## Table of gap between filled and empty levels and maximum atomic spin moment for point defects in crystals that contain barium

6 point defects in crystals that contain barium with their gap between filled and empty levels and maximum atomic spin moment, calculated with revPBE in SIESTA. The structures used had been relaxed with PBE.

| crystal | crystal structure | defect | gap between filled and empty levels (eV) | max. spin moment of an atom (μB) |
|---|---|---|---|---|
| Ba2TiO4 | I4/mmm | H interstitial, cell of 36 atoms | 0.825 | 0.354 |
| Ba2HfO4 | I4/mmm | Cu interstitial, cell of 36 atoms | 0.629 | 0.333 |
| Ba2LaSbO6 | R-3 | P-doped, cell of 40 atoms | 0.365 | 0.671 |
| BaIF | P4/nmm | Te-doped, cell of 24 atoms | 0.217 | 0.743 |
| BaNaPdH3 | P6_3/mmc | Ca-doped, cell of 36 atoms | 0.033 | 0.123 |
| BaTiO3 | P4mm | Ti vacancy, cell of 29 atoms | 0.000 | 0.528 |

Between gap between filled and empty levels and maximum atomic spin moment there is no clear trend in these data. Gap between filled and empty levels is largest for the H interstitial in Ba2TiO4 (0.825 eV) and smallest for the Ti vacancy in BaTiO3 (0.000 eV).